Mean nearest-neighbour distance, density of states near the Fermi level and density across crystals of space group P3m1 that contain nitrogen

10 crystals of space group P3m1 that contain nitrogen listed. Their mean nearest-neighbour distance, density of states near the Fermi level and density were calculated with PBE, run in SIESTA.

| crystal | mean nearest-neighbour distance (Å) | DOS within 0.2 eV of the Fermi level (states/eV per atom) | density (g/cm³) |
|---|---|---|---|
| Ga2PN | 2.10 | 0.085 | 4.7 |
| Ga2AsN | 2.13 | 0.145 | 5.3 |
| CdSnN2 | 2.13 | 0.186 | 6.4 |
| Ga2SbN | 2.19 | 0.323 | 5.6 |
| TaW3CN3 | 2.20 | 0.393 | 15.4 |
| NbW3CN3 | 2.20 | 0.399 | 13.6 |
| VW3CN3 | 2.17 | 0.451 | 13.5 |
| HfMo2CN2 | 2.18 | 0.521 | 10.4 |
| HfTiMoN3 | 2.18 | 0.535 | 9.5 |
| HfTaVN3 | 2.17 | 0.597 | 11.9 |

For density, TaW3CN3 is at the top with 15.4 g/cm³ and Ga2PN at the bottom with 4.7 g/cm³. Where the density is higher, the mean nearest-neighbour distance is mostly larger as well.

Not all pairs follow. For VW3CN3, density is 13.5 g/cm³ and mean nearest-neighbour distance is 2.17 Å. For Ga2SbN, density is 5.6 g/cm³ and mean nearest-neighbour distance is 2.19 Å. So the higher density comes with the smaller mean nearest-neighbour distance here. A further exception is HfTaVN3 versus HfTiMoN3. HfTaVN3 has density 11.9 g/cm³ and mean nearest-neighbour distance 2.17 Å. HfTiMoN3 has density 9.5 g/cm³ and mean nearest-neighbour distance 2.18 Å. The higher density goes with the smaller mean nearest-neighbour distance here too. Series with one element swapped down its group: VW3CN3 13.5 g/cm³, NbW3CN3 13.6 g/cm³, TaW3CN3 15.4 g/cm³. Each step raises density. The 3 crystals that contain tungsten average 14.2 g/cm³ in density. The others average 7.7 g/cm³.

Some of these crystals exist only on paper. Whether all of them can be made is not shown by these calculations.